Calculated minimum direct gaps of crystals that contain sulfur

The table below lists the minimum direct gaps of 8 crystals that contain sulfur, as calculated with mBJ in VASP. Relaxation of the crystal structures was carried out in advance with PBEsol. It should be kept in mind that the mean atomic mass is determined by the formula, not by the calculations.

```
crystal            minimum direct gap (eV)  mean atomic mass (u)
GePbSeS (R3m)                         0.54                  97.7
Pb7Se5S2 (C2/m)                       0.86                 136.4
GaInCu2S4 (I-4)                       1.09                  55.0
ZnPbSeS (R3m)                         1.60                  95.9
CdS (zinc blende)                     2.64                  72.2
Mg2TeS (P3m1)                         2.69                  52.1
RbSO2F (P2_1/m)                       5.87                  33.7
BeSO4 (I-4)                          10.32                  17.5
```

In general, the mean atomic mass decreases as the minimum direct gap increases, although the correspondence is not strict. One departure concerns Pb7Se5S2 and GePbSeS. With a minimum direct gap of 0.86 eV, Pb7Se5S2 exceeds GePbSeS (0.54 eV), while its mean atomic mass, at 136.4 u, is higher than that of GePbSeS, at 97.7 u. Separating out the 3 crystals that contain lead gives a mean minimum direct gap of 1.00 eV for this group and 4.52 eV for the others. Of the crystals listed, BeSO4 has the largest minimum direct gap, at 10.32 eV, and GePbSeS the smallest minimum direct gap, at 0.54 eV.